Crystals that contain sulfur, with mean nearest-neighbour distance and density

The table lists mean nearest-neighbour distance and density for 14 crystals that contain sulfur. All values were calculated with Stillinger-Weber in LAMMPS.

| crystal | mean nearest-neighbour distance (Å) | density (g/cm³) |
|---|---|---|
| Zn6TeS5 (P3m1) | 2.3660 | 4.4 |
| ZnCd2S3 (I-4m2) | 2.4417 | 4.6 |
| ZnCd2SeS2 (I-4m2) | 2.4640 | 5.0 |
| Zn4Te2SeS (P-42m) | 2.4673 | 5.2 |
| Zn4Te2SeS (Cm) | 2.4682 | 5.2 |
| ZnCdHg2Se2S2 (Pmm2) | 2.4822 | 6.6 |
| ZnCd6S7 (I-4m2) | 2.4899 | 4.8 |
| ZnCd2Te2S (Cm) | 2.5273 | 5.6 |
| CdHgS2 (P-4m2) | 2.5299 | 6.3 |
| Zn3Cd3Te4S2 (Pm) | 2.5492 | 5.5 |
| Cd3Hg4Se3S4 (R3m) | 2.5526 | 6.8 |
| Hg2SeS (P-4m2) | 2.5663 | 8.0 |
| Hg4Te3S (I-42m) | 2.6474 | 8.1 |
| Hg5Te2Se2S (R3m) | 2.6479 | 8.1 |

Averaged over the 6 crystals that contain mercury, the density is 7.3 g/cm³. Over the remaining crystals it is 5.0 g/cm³. A tendency is seen: as the density rises, the mean nearest-neighbour distance mostly rises with it. The trend is not followed by ZnCdHg2Se2S2 and Zn3Cd3Te4S2. The density of ZnCdHg2Se2S2 is higher (6.6 g/cm³, against 5.5 g/cm³ for Zn3Cd3Te4S2), while the mean nearest-neighbour distance of ZnCdHg2Se2S2, at 2.4822 Å, is smaller than the 2.5492 Å of Zn3Cd3Te4S2.